## Crystals of space group C2: formation energy and maximum atomic spin moment

This entry lists 9 crystals of space group C2 together with their formation energy and maximum atomic spin moment, which I obtained from PBE+U calculations in VASP. The mean atomic mass is determined by the formula and is not a computed result.

| crystal | formation energy (eV/atom) | max. spin moment of an atom (μB) | mean atomic mass (u) |
|---|---|---|---|
| VPb7Bi2O12 | −1.535 | 1.0 | 95.97 |
| In2NiO4 | −1.669 | 1.8 | 50.33 |
| BaCrNiF7 | −3.213 | 2.9 | 38.10 |
| Li4Mn2Ag2O7 | −1.644 | 4.0 | 31.02 |
| Ba6Y2Fe4O15 | −2.791 | 4.2 | 54.27 |
| Sr4V2Fe7O17 | −2.229 | 4.3 | 37.18 |
| FeCoAs2O8 | −1.547 | 4.3 | 32.72 |
| Mn9Zn2CuO16 | −1.915 | 4.5 | 33.74 |
| V4MnCoO12 | −2.230 | 4.6 | 28.31 |

There is a tendency for the mean atomic mass to be lower in crystals whose maximum atomic spin moment is larger, but it does not hold for every pair. Sr4V2Fe7O17 does not fit this: its maximum atomic spin moment is larger than that of Li4Mn2Ag2O7 (4.3 μB against 4.0 μB), yet its mean atomic mass is higher (37.18 u against 31.02 u). I get a mean maximum atomic spin moment of 4.4 μB for the 3 crystals that contain manganese and 3.1 μB for the remaining ones. V4MnCoO12 has the largest maximum atomic spin moment in the table, 4.6 μB, and VPb7Bi2O12 the smallest, 1.0 μB.